### Crystals that contain nickel: net spin moments per atom

For 10 crystals that contain nickel, the table gives the net spin moments per atom. These are calculated values, obtained with rSCAN in VASP 6.6.1. The geometries used here come from an earlier relaxation with PBEsol, not with the method that produced the tabulated values. Keep in mind that the mean atomic mass is simply worked out from the formula and is not an output of the calculations.

\begin{tabular}{lrr}
\hline
crystal & net moment per atom (μB) & mean atomic mass (u) \\
\hline
GdNi5 (P6/mmm) & 1.5 & 75.1 \\
Co5Ni2Pt3 (P4/mmm) & 1.2 & 99.7 \\
Ni2PdPt2 (Cm) & 0.6 & 122.8 \\
Fe3Ni (Cu3Au type) & 2.2 & 56.6 \\
VFeNi3Pd3 (P-4m2) & 0.8 & 75.3 \\
Ni3Ag (Cu3Au type) & 0.4 & 71.0 \\
Fe7CoNi5Pd (P4mm) & 1.8 & 60.7 \\
Fe3Ni2 (Fmmm) & 1.9 & 57.0 \\
CoNiPt2 (R3m) & 0.8 & 126.9 \\
Fe3Ni2Pt (Pmma) & 1.7 & 80.0 \\
\hline
\end{tabular}

By and large, the mean atomic mass and the net spin moment per atom move in opposite directions here: where the mean atomic mass is higher, the net spin moment per atom is usually smaller. There are exceptions, Co5Ni2Pt3 among them. Its mean atomic mass (99.7 u) is higher than that of Ni3Ag (71.0 u), while its net spin moment per atom (1.2 μB) is larger than that of Ni3Ag (0.4 μB).